## Electron affinity, ionisation energy and effective electron mass in a set of sheets that contain tungsten

I calculated the electron affinity, ionisation energy and effective electron mass of 7 sheets that contain tungsten with r2SCAN+D3(BJ) in GPAW and list the results in the table below.

```
crystal,form,electron affinity (eV),ionisation energy (eV),electron mass (mₑ)
WMo3S8,single layer,4.311,6.090,0.41
W2MoS6,single layer,4.219,6.013,0.36
W3MoS8,single layer,4.108,5.992,0.35
WS2,2 layers,3.967,5.487,0.30
WSeS,single layer,3.746,5.576,0.33
WTeSe,single layer,3.655,5.002,0.36
W2TeS3,2 layers,3.374,4.421,0.44
```

WMo3S8 shows the largest electron affinity in the table, 4.311 eV, while W2TeS3 shows the smallest, 3.374 eV. A higher ionisation energy mostly goes along with a larger electron affinity in this set. An exception: WSeS has a higher ionisation energy than WS2 (5.576 eV against 5.487 eV), yet its electron affinity of 3.746 eV is smaller than the 3.967 eV of WS2. Averaged over the 3 crystals that contain molybdenum, the electron affinity is 4.213 eV. The remaining crystals average 3.686 eV.